## Calculated values of volume per atom and bulk modulus, crystals of two elements

This table collects calculated volume per atom and bulk modulus for 11 crystals of two elements. The calculations used RPBE and were carried out in SIESTA 5.4.2. The mean atomic mass is not a calculated result but follows directly from the formula.

```
crystal  structure  volume per atom (Å³)  mean atomic mass (u)  bulk modulus (GPa)
MgPb3        P-6m2                31.578                 161.5               32.34
GaSb      wurtzite                31.525                  95.7               42.23
WS3      ReO3 type                26.290                  70.0               91.75
TiO2         Fd-3m                25.034                  26.6               88.07
Mg7Cd        P-6m2                22.961                  35.3               35.84
HfAs     rock salt                20.697                 126.7              120.57
ZrO2      I4_1/amd                14.905                  41.1              158.79
AlIr     CsCl type                13.875                 109.6              227.19
ZrC      rock salt                13.245                  51.6              215.04
Al2Co       I4/mmm                13.001                  37.6              143.47
TiC       P6_3/mmc                12.374                  29.9              186.39
```

The largest and smallest values of bulk modulus are found for AlIr (227.19 GPa) and MgPb3 (32.34 GPa) respectively. As a rule, the bulk modulus falls as the volume per atom rises, although individual crystals deviate. WS3 is an exception to this: its volume per atom is larger than that of Mg7Cd (26.290 Å³ against 22.961 Å³), yet its bulk modulus is higher (91.75 GPa against 35.84 GPa).